This table lists the minimum direct gaps of 17 crystals of space group Imm2, which I calculated with LDA in GPAW 26.7.0. The structures used here had already been relaxed with r2SCAN. The mean atomic mass follows from the chemical formula alone, so it is not a computed result.

```
crystal	mean atomic mass (u)	minimum direct gap (eV)
AlGaInAs3	73	0.31
AlGa2Sb2As	81	0.38
ZnCd2Te3	112	0.52
Ga5As4P	68	0.55
Li2GeSe3	54	0.58
AlGa2As3	65	0.79
B5Sb3As2	57	0.79
MgZn2Hg2S5	72	0.87
Hg2SiH2O5	51	1.01
Ga3AsP2	58	1.18
B5As2P3	30	1.26
MgCd2SeS2	65	1.29
YScGaN3	41	1.53
AlGa2AsP2	51	1.57
Cd2SiH2O5	33	2.20
Si2SnCO8	26	2.53
Zn2SiH2O5	24	3.33
```

Of all the crystals here, Zn2SiH2O5 has the largest minimum direct gap (3.33 eV) and AlGaInAs3 the smallest minimum direct gap (0.31 eV). On the whole, a higher mean atomic mass goes with a smaller minimum direct gap in this table. This does not hold for MgCd2SeS2 and Li2GeSe3: MgCd2SeS2 has the higher mean atomic mass of the two, 65 u against 54 u, and still the larger minimum direct gap, 1.29 eV against 0.58 eV. I see the same kind of exception for AlGa2AsP2 and B5As2P3. With 51 u, AlGa2AsP2 has a higher mean atomic mass than B5As2P3 with 30 u, but its minimum direct gap of 1.57 eV is larger than the 1.26 eV of B5As2P3. I see a steady fall of the minimum direct gap along Zn2SiH2O5 3.33 eV, Cd2SiH2O5 2.20 eV, Hg2SiH2O5 1.01 eV, where a single element moves down a group.